Calculations with PBE in VASP supplied the formation energy, net spin moment per atom outside the frozen 4f shells and volume per atom shown here for 9 crystals that contain boron. Only the formula is needed for the mean atomic mass, so it is not a result of the calculations.

```
crystal	mean atomic mass (u)	formation energy (eV/atom)	net moment per atom, without frozen 4f (μB)	volume per atom (Å³)
Dy3Ni7B2 (P6_3/mmc)	77	-0.51	0.00	13.2
Tm3Ni7B2 (P6_3/mmc)	78	-0.55	0.00	12.9
Tm2Ni5B4 (Fmmm)	61	-0.45	0.00	11.4
Sm3Co2B6 (P6_3/m)	58	-0.23	0.05	14.5
Er2Ta3Mn5B5 (Pmmn)	80	-0.39	0.08	12.1
DyMnB4 (Pbam)	43	-0.66	0.15	9.6
PrMnB4 (Pbam)	40	-0.47	0.16	10.4
Tb2FeIr5B2 (P4/mbm)	136	-0.59	0.43	14.6
Tm2YFe13B2 (P6/mmm)	65	-0.18	1.38	13.2
```

No clear relation between net spin moment per atom outside the frozen 4f shells and volume per atom appears in this table. PBE usually gives volumes slightly larger than measured, and so densities slightly too low. Not all of these crystals need be makeable, and calculations of this kind do not decide that. Some exist only on paper.